# Densities of states near the Fermi level of crystals of four elements

Given below are densities of states near the Fermi level of 7 crystals of four elements, as calculated with PBEsol using VASP. Relaxation of the structures was done earlier, with PBE, a different method. No calculation was needed for the mean atomic mass, which follows directly from the formula.

| crystal | structure | mean atomic mass (u) | DOS within 0.2 eV of the Fermi level (states/eV per atom) |
|---|---|---|---|
| CuAuSnBi | P3m1 | 147.1 | 0.45 |
| NiPd2RuGe2 | P-4m2 | 86.3 | 0.79 |
| NbAl5CuW | P4/mmm | 59.4 | 0.40 |
| Al3CoCuRu | Amm2 | 50.7 | 0.45 |
| TiNbNi2Si4 | P2/m | 46.3 | 0.55 |
| Si3GeSn2C4 | P3m1 | 44.2 | 0.11 |
| Ti4ZnGeC2 | P-6m2 | 44.2 | 0.51 |

At 0.79 states/eV per atom, the density of states near the Fermi level of NiPd2RuGe2 is the highest in the table. The lowest is that of Si3GeSn2C4, at 0.11 states/eV per atom. Knowing the density of states near the Fermi level of a crystal here says little about its mean atomic mass.